### Molybdenum-doped crystals: maximum gap near the Fermi level and substitution energy

Included here are 17 molybdenum-doped crystals, each with its maximum gap near the Fermi level and substitution energy. The calculations were carried out in the unnamed code at the r2SCAN level.

| crystal | crystal structure | defect | max. gap near the Fermi level (eV) | substitution energy (eV) |
|---|---|---|---|---|
| GaP | zinc blende | Mo-doped, cell of 32 atoms | 0.4 | 2.42 |
| TaNb2N3 | Cm | Mo-doped, cell of 36 atoms | 0.5 | 1.93 |
| Ca2Nb2O7 | Fd-3m | Mo-doped, cell of 44 atoms | 0.8 | 3.35 |
| MgTe | wurtzite | Mo-doped, cell of 48 atoms | 1.1 | 4.27 |
| MgSe | zinc blende | Mo-doped, cell of 54 atoms | 1.1 | 4.74 |
| Na3SbSeS3 | R3m | Mo-doped, cell of 32 atoms | 1.4 | -0.60 |
| MgTaNbO6 | P-42_1m | Mo-doped, cell of 36 atoms | 1.6 | 3.29 |
| ScV2AgO7 | C2 | Mo-doped, cell of 33 atoms | 1.6 | 2.46 |
| KNbO3 | Amm2 | Mo-doped, cell of 30 atoms | 1.7 | 3.20 |
| Ta3VO10 | Amm2 | Mo-doped, cell of 42 atoms | 1.9 | 2.58 |
| In2O3 | R-3c | Mo-doped, cell of 40 atoms | 2.0 | 0.68 |
| ZnS | wurtzite | Mo-doped, cell of 36 atoms | 2.0 | 3.70 |
| Ba2LaTaO6 | R-3 | Mo-doped, cell of 40 atoms | 2.4 | 4.10 |
| YTaO4 | C2/c | Mo-doped, cell of 24 atoms | 2.4 | 3.84 |
| LaAlO3 | R-3c | Mo-doped, cell of 40 atoms | 2.4 | 4.86 |
| Ba4Ta2O9 | P6_3/m | Mo-doped, cell of 30 atoms | 2.8 | 3.98 |
| LuAsO4 | I4_1/amd | Mo-doped, cell of 48 atoms | 3.5 | -0.93 |

The values of maximum gap near the Fermi level span from 0.4 eV (Mo-doped GaP) up to 3.5 eV (Mo-doped LuAsO4). The maximum gap near the Fermi level of a crystal here gives little indication of its substitution energy. Of the crystals in the table, 11 contain oxygen. Their mean maximum gap near the Fermi level is 2.1 eV, whereas the others average 1.1 eV.

The pure elements serve as the source and sink of exchanged atoms, and all defects are neutral.